The following table reports calculated values of the density and volume per atom for 17 crystals that contain bismuth, obtained at the PBEsol level in the unnamed code.

\begin{tabular}{lrr}
\hline
crystal & density (g/cm³) & volume per atom (Å³) \\
\hline
ThBiTe (P4/nmm) & 10.4 & 30.15 \\
MgAuBi (P4/nmm) & 10.1 & 23.53 \\
Zn2Bi (I4\_1/amd) & 9.5 & 19.78 \\
Bi3Sb (Pm) & 9.3 & 33.51 \\
Pb2BiPO6 (P4/mmm) & 8.9 & 14.02 \\
AlBiO3 (P6\_3/mmc) & 7.4 & 12.78 \\
LiTiSnBiO6 (R3) & 6.7 & 11.88 \\
ScGeBiTe4 (Cccm) & 6.5 & 30.38 \\
Ga2BiSb (R3m) & 6.5 & 30.09 \\
In2BiSb (R3m) & 6.4 & 36.24 \\
CuBiF4 (Cmmm) & 6.3 & 15.22 \\
Al2GaCd3Bi3Te3 (Cm) & 6.2 & 32.94 \\
Li4TaNb2BiO12 (R3) & 6.1 & 10.75 \\
Ge2BiSb3Se8 (Cm) & 6.0 & 26.78 \\
ScAl2BiO6 (P2\_1/c) & 5.7 & 11.87 \\
Li12Bi4SO11 (Amm2) & 5.4 & 12.45 \\
Na3Bi (Fm-3m) & 4.2 & 27.46 \\
\hline
\end{tabular}

Na3Bi has the lowest density in the table, 4.2 g/cm³, whereas that of ThBiTe, 10.4 g/cm³, is the highest. Knowing the volume per atom of a crystal in this set says little about its density, since the two vary without any evident pattern. Density follows directly from two quantities, the mean atomic mass and the volume per atom: dividing the former, in u, by the latter, in Å³, and multiplying by 1.6605 yields the density in g/cm³. With almost matching volumes per atom of 30.15 Å³ and 30.09 Å³, ThBiTe and Ga2BiSb nonetheless differ distinctly in density (10.4 g/cm³ versus 6.5 g/cm³).